We have now calculated the band gap, ionisation energy and electron affinity for 18 films with (010) faces, using LAK in VASP, and the results are collected in the table. Before these calculations, we relaxed all structures with PBEsol.

| crystal | crystal structure | film | band gap (eV) | ionisation energy (eV) | electron affinity (eV) |
|---|---|---|---|---|---|
| AlGa2SbAs2(010) | Imm2 | 6.2 Å | 0.25 | 5.0 | 4.7 |
| SrCl2(010) | – | 13 Å, Cl at the surface | 5.60 | 8.0 | 2.4 |
| Ga3In2As3P2(010) | Imm2 | 4.1 Å | 1.56 | 5.1 | 3.6 |
| Al2GaInP4(010) | Cm | 5.9 Å | 0.94 | 5.8 | 4.9 |
| SiGeO4(010) | Cmmm | 12.3 Å | 2.98 | 8.2 | 5.2 |
| ZnGeN2(010) | Pna2_1 | 6.4 Å | 2.05 | 6.2 | 4.1 |
| ZrHfO4(010) | Pmmn | 3.6 Å | 4.21 | 6.5 | 2.2 |
| SnSiO4(010) | Cmmm | 12.9 Å | 2.21 | 7.6 | 5.4 |
| LiBeBO3(010) | P-1 | 11.9 Å | 5.21 | 6.5 | 1.3 |
| HfO2(010) | P2_1/c | 10.3 Å | 2.02 | 3.9 | 1.9 |
| Al2GaSbP2(010) | – | 12 Å, Sb at the surface | 0.52 | 4.3 | 3.8 |
| ScAlN2(010) | C2/m | 4.5 Å | 0.68 | 3.9 | 3.2 |
| Ta2O5(010) | Cmmm | 19.5 Å | 1.54 | 5.9 | 4.4 |
| AgPS3(010) | C2/m | 13.5 Å | 1.81 | 5.7 | 3.9 |
| Ir2Se3(010) | Pbcn | 12.6 Å | 0.23 | 5.3 | 5.0 |
| ScInN2(010) | – | 9 Å, Sc at the surface | 1.90 | 4.3 | 2.4 |
| MgZn2CdTe4(010) | Cm | 11.0 Å | 2.36 | 5.5 | 3.2 |
| PdSeS(010) | P2_1/c | 5.8 Å | 0.73 | 5.4 | 4.6 |

Averaged over the 4 crystals that contain aluminium, the ionisation energy is 4.8 eV. The other crystals average 6.0 eV. Where the ionisation energy is higher, the band gap is usually larger too. PdSeS(010) and HfO2(010) go against this. The ionisation energy of PdSeS(010) is higher (5.4 eV versus 3.9 eV), but its band gap, 0.73 eV, is smaller than the 2.02 eV of HfO2(010).